Computed values: volume per atom and density of crystals that contain platinum

Below you will find 8 crystals that contain platinum. Their volume per atom and density were calculated with PBE+D3(BJ), and the unnamed code was the program used.

```
crystal            volume per atom (Å³)  density (g/cm³)
TiPtTe2Se2 (P3m1)                  23.1              7.9
Hf4PtSe8S2 (P3m1)                  23.1              7.7
PtTe2 (CdI2 type)                  24.1             10.3
PdPtCl4 (Pc)                       22.8              5.4
Pt3Se4S2 (C2/m)                    19.1              9.3
Pt4Se7S (Pm)                       19.5              9.7
HfPt2S6 (C2/m)                     19.3              7.3
Pt3SnSe7S (Pm)                     20.9              8.5
```

The largest volume per atom belongs to PtTe2, at 24.1 Å³. At the other end sits Pt3Se4S2, whose volume per atom of 19.1 Å³ is the smallest in the table. A first guess might be that density and volume per atom go together, but in this table they show no clear relation. To get the density, take the mean atomic mass (in u), divide it by the volume per atom (in Å³), and multiply by 1.6605. The result is in g/cm³. On average, the volume per atom is 20.4 Å³ for the 5 crystals that contain sulfur and 23.3 Å³ for the remaining ones.